## Change in volume per atom and distance to the site's neighbours of point defects in crystals that contain lead

Here are 12 point defects in crystals that contain lead with their change in volume per atom and distance to the site's neighbours, all calculated with PBEsol in the unnamed code.

| crystal | crystal structure | defect | change in volume (%) | mean distance to neighbours (Å) |
|---|---|---|---|---|
| PbO2 | Pa-3 | 25% Ge | -8.97 | 1.94 |
| MgPbO3 | R3c | Ga-doped, cell of 40 atoms | 0.25 | 2.03 |
| PbSe | rock salt | Zr-doped, cell of 32 atoms | -1.31 | 2.74 |
| Ge5Sn2Pb3 | R3m | 25% Bi | 2.68 | 2.79 |
| Pb3SeS2 | C2/m | 8.33% Bi | -0.17 | 2.90 |
| Sn2Pb5Se3S4 | C2 | As-doped, cell of 28 atoms | 0.00 | 2.91 |
| Sn2PbSe2S | P3m1 | Bi-doped, cell of 24 atoms | 0.61 | 2.93 |
| SnPb4Se5 | R-3m | As-doped, cell of 40 atoms | -0.73 | 2.96 |
| Pb2SeS | P4/mmm | Sn-doped, cell of 32 atoms | -0.20 | 2.97 |
| Ta3Pb | Pm-3n | 4.17% Nb | -0.02 | 3.09 |
| MgPbTeSe | R3m | Bi-doped, cell of 28 atoms | -0.01 | 3.09 |
| SnPb3Se4 | Pm-3m | 6.25% Cl | 0.29 | 3.11 |

SnPb3Se4 with 6.25% Cl has the largest distance to the site's neighbours in the table, 3.11 Å, and PbO2 with 25% Ge the smallest, 1.94 Å. In this table, the distance to the site's neighbours does not follow the change in volume per atom in any clear way. The crystals that contain selenium (8 of them) have a mean distance to the site's neighbours of 2.95 Å, the others one of 2.46 Å.